**Computed density of states near the Fermi level and work function for films that contain lithium**

We calculated the density of states near the Fermi level and work function of 10 films that contain lithium with r2SCAN, running the calculations in GPAW. The table gathers the results. Before these calculations, the crystal structures had been relaxed with a different method, PBE.

| crystal | crystal structure | film | DOS within 0.2 eV of the Fermi level (states/eV per atom) | work function (eV) |
|---|---|---|---|---|
| LiAl(110) | – | 11 Å, Li at the surface | 0.23 | 4.10 |
| Li2GaPTe(110) | – | 10 Å, Li at the surface | 0.22 | 4.69 |
| LiAg2(0001) | P-3m1 | 13.7 Å | 0.28 | 3.94 |
| Li5Al9Pb6(100) | – | 10 Å, Pb at the surface | 0.37 | 3.77 |
| Li3In(100) | I4/mmm | 4.2 Å | 0.44 | 3.11 |
| Li5Sn2(0001) | R-3m | 19.8 Å | 0.34 | 3.60 |
| LiCoAs(001) | P4/nmm | 12.3 Å | 0.68 | 2.92 |
| LiHg(001) | – | 8 Å, Li at the surface | 0.48 | 3.09 |
| Li3GaIn(11-20) | – | 9 Å, In at the surface | 0.28 | 3.87 |
| LiGa2Ru(110) | Heusler | 6.4 Å | 0.46 | 4.39 |

Sort the rows by density of states near the Fermi level and the work function mostly drops as you go, so a higher density of states near the Fermi level usually means a smaller work function. The trend breaks for LiGa2Ru(110) and Li5Sn2(0001): LiGa2Ru(110) has a higher density of states near the Fermi level (0.46 states/eV per atom, against 0.34 states/eV per atom for Li5Sn2(0001)), but the work function of LiGa2Ru(110) is larger, at 4.39 eV against 3.60 eV. Start by finding the ends of the range. LiCoAs(001) has the highest density of states near the Fermi level in the table, 0.68 states/eV per atom, and Li2GaPTe(110) has the lowest density of states near the Fermi level, 0.22 states/eV per atom.